**Table: transverse speed of sound and lattice parameter a of crystals of space group Pmm2 that contain sulfur**

The table lists transverse speed of sound and lattice parameter a for 10 crystals of space group Pmm2 that contain sulfur, calculated with PBE in VASP.

| crystal | transverse speed of sound (km/s) | a (Å) |
|---|---|---|
| Zn4Te2SeS | 2.2 | 4.1724 |
| ZnCdSeS | 2.1 | 4.0751 |
| Zn3CdTe2SeS | 2.0 | 4.2642 |
| MgPbSeS | 2.0 | 4.2289 |
| Mg3CdTe3S | 1.9 | 4.4778 |
| Zn2Hg2SeS3 | 1.9 | 4.0775 |
| Zn2Cd2Te2SeS | 1.9 | 4.2790 |
| Cd2Hg2SeS3 | 1.6 | 4.2707 |
| CdHgTeS | 1.5 | 4.4653 |
| CdHg3Te3S | 1.4 | 4.5909 |

Where the lattice parameter a is larger, the transverse speed of sound is lower in most cases. Zn3CdTe2SeS and Zn2Hg2SeS3 run against this: Zn3CdTe2SeS has the larger lattice parameter a (4.2642 Å against 4.0775 Å), yet its transverse speed of sound is higher, 2.0 km/s against 1.9 km/s. Likewise, Mg3CdTe3S has a larger lattice parameter a than Cd2Hg2SeS3 (4.4778 Å against 4.2707 Å) while its transverse speed of sound (1.9 km/s) is higher than that of Cd2Hg2SeS3 (1.6 km/s). With almost equal lattice parameter a, 4.4778 Å for Mg3CdTe3S and 4.4653 Å for CdHgTeS, the two still differ clearly in transverse speed of sound, at 1.9 km/s and 1.5 km/s. Calculations like these leave open whether each crystal can be made. A few have never existed outside of paper.